The surface energy and mean nearest-neighbour distance in this table belong to 7 films with (11-20) faces that contain silver and result from calculations with PET-MAD-S 1.6 in UPET.

\begin{tabular}{lrrrr}
\hline
crystal & crystal structure & film & surface energy (J/m²) & mean nearest-neighbour distance (Å) \\
\hline
Al3Ag(11-20) & P-6m2 & 4.3 Å & 1.0 & 2.6577 \\
CaAgAs(11-20) & P6\_3/mmc & 6.6 Å & 0.9 & 2.6955 \\
AgAu2(11-20) & P-3m1 & 4.3 Å & 1.1 & 2.8263 \\
InAgSeS(11-20) & R3m & 3.8 Å & 0.2 & 2.3938 \\
Ag(11-20) & P6\_3/mmc & 7.2 Å & 1.1 & 2.8158 \\
LaZnAgAs2(11-20) & P3m1 & 6.4 Å & 0.8 & 2.6022 \\
CoAgO2(11-20) & P6\_3/mmc & 7.1 Å & 1.7 & 1.9111 \\
\hline
\end{tabular}

AgAu2(11-20) has the largest mean nearest-neighbour distance in the table, 2.8263 Å, and CoAgO2(11-20) has the smallest, 1.9111 Å. This set of crystals shows no clear link between surface energy and mean nearest-neighbour distance.